I calculated the density, lattice parameter a and band gap of 8 crystals of space group P-43m that contain antimony with LDA, using GPAW, and collect the results in the table below. The mean atomic mass column requires no calculation, as it is determined by the formula of each crystal.

```
crystal      density (g/cm³)  a (Å)  band gap (eV)  mean atomic mass (u)
In4SbN3                  6.9   5.31          0.000                 77.88
GaIn3Sb4                 5.9   6.33          0.000                112.65
Ga3InSb4                 5.8   6.14          0.000                101.38
Sc4NiPd3Sb4              7.4   6.17          0.175                 87.07
Lu3YPt4Sb4              11.9   6.41          0.193                156.76
AlIn3Sb4                 5.6   6.34          0.218                107.31
Lu3YNi4Sb4               9.6   6.13          0.242                111.30
Al3InSb4                 4.8   6.18          0.887                 85.35
```

The band gaps and lattice parameters a in the table do not vary together in any evident manner. A similar lattice parameter a does not imply a similar band gap here. The lattice parameter a of Sc4NiPd3Sb4 is 6.17 Å and that of Al3InSb4 is 6.18 Å, but their band gaps are 0.175 eV and 0.887 eV.

It is well established that LDA tends to give band gaps below the measured values. I note that such calculations cannot tell whether each of these crystals can actually be made, and some exist only as hypothetical structures.